For 20 crystals that contain tungsten, the c-axis Drude plasma energy and maximum zone-centre phonon frequency without LO shift given below were obtained from PBEsol calculations performed in the unnamed plane-wave code. Mean atomic masses were determined from the formulas and are not computed results.

| crystal | mean atomic mass (u) | c-axis Drude plasma energy (eV) | max. phonon at Γ, no LO shift (cm⁻¹) |
|---|---|---|---|
| WMoN2 (P-6m2) | 76.95 | 8.6 | 516.1 |
| Nb3W (P4/mmm) | 115.64 | 8.3 | 243.5 |
| TaW2Mo (P4mm) | 161.15 | 7.3 | 248.5 |
| TaWMoP3 (R3) | 92.28 | 6.0 | 410.4 |
| VW2N3 (P-6m2) | 76.77 | 6.0 | 573.3 |
| AgIr2W (P4/mmm) | 169.04 | 5.9 | 190.2 |
| HfW2C3 (P-3m1) | 97.03 | 5.6 | 668.5 |
| CuW (P4/mmm) | 123.69 | 5.4 | 245.4 |
| W2SiC (P-6m2) | 101.94 | 5.2 | 622.3 |
| WMoGeC (P3m1) | 91.11 | 5.0 | 595.6 |
| Ta2IrW (P4/mmm) | 184.49 | 5.0 | 188.2 |
| VWC2 (P-4m2) | 64.70 | 4.8 | 716.2 |
| Ti2CuW (P4/mmm) | 85.78 | 4.6 | 296.6 |
| W2SiGe (P-6m2) | 117.10 | 4.5 | 437.2 |
| WMoSiGe (P3m1) | 95.13 | 4.2 | 432.4 |
| ZrVWC2 (R3m) | 70.01 | 4.2 | 671.3 |
| WMoGe (R3m) | 117.47 | 3.3 | 243.0 |
| W2Si3Ge (P4mm) | 87.43 | 3.1 | 437.6 |
| Ti2W2SiGe (P4mm) | 94.02 | 2.9 | 384.7 |
| AlWMoC (P3m1) | 79.70 | 2.8 | 672.8 |

Within the present data, the c-axis Drude plasma energy gives no clear indication of the maximum zone-centre phonon frequency without LO shift. A mean c-axis Drude plasma energy of 3.8 eV is found for the 6 crystals that contain germanium, against 5.7 eV for the rest. With almost equal c-axis Drude plasma energy, 6.0 eV for TaWMoP3 and 5.9 eV for AgIr2W, the two crystals still differ markedly in maximum zone-centre phonon frequency without LO shift, at 410.4 cm⁻¹ and 190.2 cm⁻¹. The lowest c-axis Drude plasma energy in the table is that of AlWMoC (2.8 eV), and the highest c-axis Drude plasma energy is that of WMoN2 (8.6 eV).